This table gives the mean nearest-neighbour distance and maximum zone-centre phonon frequency without LO shift for 8 crystals that contain zinc. The values come from calculations with r2SCAN, done in the unnamed plane-wave code. The mean atomic mass depends only on the formula, not on the calculations.

| crystal | mean nearest-neighbour distance (Å) | max. phonon at Γ, no LO shift (cm⁻¹) | mean atomic mass (u) |
|---|---|---|---|
| Zn3TeS2 (P3m1) | 2.3777 | 331.1 | 64.6 |
| ZnS (rock salt) | 2.5307 | 82.7 | 48.7 |
| Zn2HgSe3 (I2_12_12_1) | 2.5291 | 217.2 | 94.7 |
| Zn2CdHgTe4 (R3m) | 2.7119 | 183.3 | 119.3 |
| Zn4SeS3 (Pm) | 2.3484 | 334.2 | 54.6 |
| VZn2N3 (Cmc2_1) | 1.8643 | 834.9 | 37.3 |
| MgZn2Se3 (P3m1) | 2.4696 | 312.9 | 65.3 |
| MgZnO2 (P-4m2) | 1.9679 | 541.2 | 30.4 |

Of all crystals in the table, VZn2N3 has the highest maximum zone-centre phonon frequency without LO shift, at 834.9 cm⁻¹. The lowest maximum zone-centre phonon frequency without LO shift belongs to ZnS, at 82.7 cm⁻¹. The table shows an inverse link. A higher maximum zone-centre phonon frequency without LO shift mostly comes with a smaller mean nearest-neighbour distance. Zn2CdHgTe4 does not fit the pattern when set beside ZnS. Its maximum zone-centre phonon frequency without LO shift is higher (183.3 cm⁻¹ against 82.7 cm⁻¹). Its mean nearest-neighbour distance is larger (2.7119 Å against 2.5307 Å).